For 10 crystals that contain gallium, the band gaps were calculated with M06-SX in VASP 6.6.1 and are given in the table. Relaxation of the structures was done first, with r2SCAN. The formula alone determines the mean atomic mass given in the table.

```
crystal             mean atomic mass (u)  band gap (eV)
GaCuHg2Se3S (P1)                  100.43          0.812
GaCuHg2Se3S (Cc)                  100.43          0.706
GaSe (P6_3/mmc)                    74.35          0.000
GaSe (rock salt)                   74.35          0.000
GaSe (zinc blende)                 74.35          0.000
Ga4SeC2S (I-4)                     51.74          2.347
GaBAsP (R3m)                       46.61          0.711
GaN (wurtzite)                     41.87          3.578
NbGaO4 (I-4m2)                     37.77          3.753
Be2GaCuS4 (I-42m)                  34.94          3.647
```

Mean atomic mass and band gap tend to move in opposite directions in this table. Compare GaCuHg2Se3S (P1) with GaSe (P6_3/mmc): mean atomic mass 100.43 u against 74.35 u, band gap 0.812 eV against 0.000 eV. The mean atomic mass of GaCuHg2Se3S (P1) is higher, yet its band gap is larger. Mean band gap: 0.644 eV for the 6 crystals that contain selenium, 2.922 eV for the rest.